## Elastic constant C13, elastic constant C33, formation energy and Debye temperature of crystals that contain cadmium

For 12 crystals that contain cadmium I computed the elastic constant C13, elastic constant C33, formation energy and Debye temperature with PBE in SIESTA, and the results are collected in the table below.

| crystal | structure | C13 (GPa) | C33 (GPa) | formation energy (eV/atom) | elastic Debye temperature (K) |
|---|---|---|---|---|---|
| NaCdP | P6_3mc | 4.87 | 30.30 | -0.3004 | 215.08 |
| GaInCdSe4 | I-4 | 24.59 | 45.47 | -0.6309 | 197.93 |
| HgCdTe2 | R3m | 24.85 | 57.97 | -0.3209 | 133.28 |
| CdPtCl6 | R-3 | 30.86 | 67.60 | -0.8447 | 212.82 |
| Mg3Zn2CdSe6 | P3m1 | 33.57 | 85.59 | -0.9501 | 233.59 |
| Cd6SeS5 | P3m1 | 37.42 | 85.60 | -0.6691 | 211.66 |
| CdSnS2 | R-3m | 45.73 | 86.98 | -0.5100 | 262.31 |
| CdCuO2 | P-4m2 | 73.41 | 108.94 | -0.8588 | 326.28 |
| SrCdF4 | R-3m | 61.35 | 110.17 | -3.1657 | 316.74 |
| CdCu2Sn | P-6m2 | 57.26 | 125.76 | 0.1595 | 162.41 |
| MgZn2CdO4 | P3m1 | 91.26 | 176.37 | -1.6573 | 363.54 |
| ZrCdO3 | R32 | 88.89 | 178.99 | -2.4820 | 356.54 |

As a rough rule in this table, the Debye temperature is lower for crystals whose formation energy is higher, although not every pair follows it. One pair that goes against the trend is NaCdP and GaInCdSe4. The formation energy is -0.3004 eV/atom for NaCdP and -0.6309 eV/atom for GaInCdSe4, while the Debye temperature is 215.08 K and 197.93 K, so the Debye temperature of NaCdP is higher despite its higher formation energy.

Taking only the 3 crystals that contain oxygen, the average Debye temperature is 348.79 K, compared with 216.20 K for those that do not. Despite a very similar formation energy, -0.8447 eV/atom and -0.8588 eV/atom, the Debye temperature of CdPtCl6 (212.82 K) is clearly different from that of CdCuO2 (326.28 K).